# Density of states near the Fermi level and mean nearest-neighbour distance of crystals of four elements

I calculated the density of states near the Fermi level and mean nearest-neighbour distance of 10 crystals of four elements with rev-vdW-DF2. The program used was VASP. The results are collected in the table.

| crystal | DOS within 0.2 eV of the Fermi level (states/eV per atom) | mean nearest-neighbour distance (Å) |
|---|---|---|
| AlB4SbN4 (Cm) | 0.14 | 1.5511 |
| InBPN (Pmm2) | 0.36 | 1.8893 |
| HfMoTe2S2 (P3m1) | 0.42 | 2.5962 |
| CoPdSiGe (P4mm) | 0.59 | 2.3897 |
| FeSbSO2 (Pmm2) | 0.41 | 2.0257 |
| Al3AsSeS2 (Cm) | 0.41 | 2.3361 |
| AlBSbN (Pmm2) | 0.24 | 1.7746 |
| CsScBr2Cl (P4/mmm) | 0.58 | 2.8459 |
| NbSiSnC (Pmm2) | 0.63 | 2.1422 |
| NbMoSeS3 (P3m1) | 0.47 | 2.4649 |

Among these crystals, the density of states near the Fermi level is highest for NbSiSnC, with 0.63 states/eV per atom. It is lowest for AlB4SbN4, with 0.14 states/eV per atom. The density of states near the Fermi level and the mean nearest-neighbour distance seem to rise together. There may be exceptions to this. Comparing NbSiSnC and HfMoTe2S2 shows an exception. The density of states near the Fermi level is higher for NbSiSnC (0.63 states/eV per atom) than for HfMoTe2S2 (0.42 states/eV per atom). The mean nearest-neighbour distance, however, is smaller for NbSiSnC (2.1422 Å) than for HfMoTe2S2 (2.5962 Å). I split the table into two groups. The 3 crystals that contain boron have a mean density of states near the Fermi level of 0.25 states/eV per atom. For the rest, the mean is 0.50 states/eV per atom.